Below are maximum shift of a host atom and outward shift of the neighbours for 14 point defects in crystals that contain potassium. All numbers come from PBE calculations run in VASP 6.6.1.

```
crystal     crystal structure                                                                  defect  max. shift of a host atom (Å)  mean outward shift of neighbours (Å)
KIO4                   I4_1/a                                             I vacancy, cell of 23 atoms                           1.35                                -0.475
Rb3K3Au2O2              P-4m2                               K vacancy (site 1 of 2), cell of 29 atoms                           0.59                                 0.308
KLaTi2O6                 Amm2                               O vacancy (site 1 of 4), cell of 29 atoms                           0.43                                 0.140
KNaCl2                 P4/mmm                                            Na vacancy, cell of 31 atoms                           0.36                                 0.315
KNa2AuO2                 Pnnm                                             O vacancy, cell of 23 atoms                           0.36                                -0.045
KNaNbSbO6               F-43m                                     Na-on-Nb antisite, cell of 40 atoms                           0.32                                 0.111
K2TaNbO6                 P4mm                              O vacancy (next to 1 Nb), cell of 29 atoms                           0.23                                 0.229
K2AgBi                   Cmcm                                     Ag-on-Bi antisite, cell of 32 atoms                           0.17                                -0.085
K2NaCl3                 P-3m1  Na vacancy, −1.2% biaxial strain in the (0001) plane, cell of 23 atoms                           0.16                                 0.150
KInSn            half-Heusler                                      K-on-In antisite, cell of 24 atoms                           0.15                                 0.150
K4AgAuSb2                C2/m                                     Au-on-Ag antisite, cell of 32 atoms                           0.15                                -0.031
KCl                 rock salt                                             K vacancy, cell of 31 atoms                           0.13                                 0.127
K2HCl                    R-3m                                             H vacancy, cell of 27 atoms                           0.11                                 0.108
KMgBi                  P4/nmm                                            Bi vacancy, cell of 23 atoms                           0.10                                -0.085
```

Of all entries, the Na vacancy in KNaCl2 has the largest outward shift of the neighbours (0.315 Å) and the I vacancy in KIO4 the smallest (-0.475 Å). Plotted against each other, outward shift of the neighbours and maximum shift of a host atom show no clear pattern for these crystals.